We calculated the electron–phonon coupling constant, c-axis product of resistivity and mean free path and elastic constant C11 of 8 crystals that contain nickel using PBEsol as implemented in the unnamed code, and the results are collected in the following table.

| crystal | structure | electron–phonon coupling λ | c-axis product of resistivity and mean free path (×10⁻¹⁶ Ω m²) | C11 (GPa) |
|---|---|---|---|---|
| Al3CoNiRu | P3m1 | 0.16 | 14.34 | 346 |
| BaNiCu2 | R3m | 0.23 | 31.82 | 150 |
| GaNiCu | P3m1 | 0.26 | 8.84 | 200 |
| NiAgSn2 | P-3m1 | 0.32 | 15.74 | 138 |
| SrNiGe3 | I4mm | 0.36 | 20.32 | 134 |
| Al3CoNiPt | P4mm | 0.43 | 12.64 | 263 |
| NiRhRu2 | P3m1 | 0.45 | 5.99 | 513 |
| Al3NiCuPt | P4mm | 0.50 | 14.50 | 190 |

Across the table, the elastic constant C11 generally runs opposite to the c-axis product of resistivity and mean free path: where the c-axis product of resistivity and mean free path is larger, the elastic constant C11 is usually lower. Not all pairs follow the trend. For Al3CoNiRu, the c-axis product of resistivity and mean free path is larger than for GaNiCu (14.34 ×10⁻¹⁶ Ω m² against 8.84 ×10⁻¹⁶ Ω m²), while the elastic constant C11 of Al3CoNiRu (346 GPa) is higher than that of GaNiCu (200 GPa).

With c-axis products of resistivity and mean free path of 14.34 ×10⁻¹⁶ Ω m² and 14.50 ×10⁻¹⁶ Ω m², Al3CoNiRu and Al3NiCuPt are nearly alike in this respect, whereas their elastic constants C11, 346 GPa and 190 GPa, are clearly not. The highest elastic constant C11 in the table is found for NiRhRu2, at 513 GPa, and the lowest for SrNiGe3, at 134 GPa.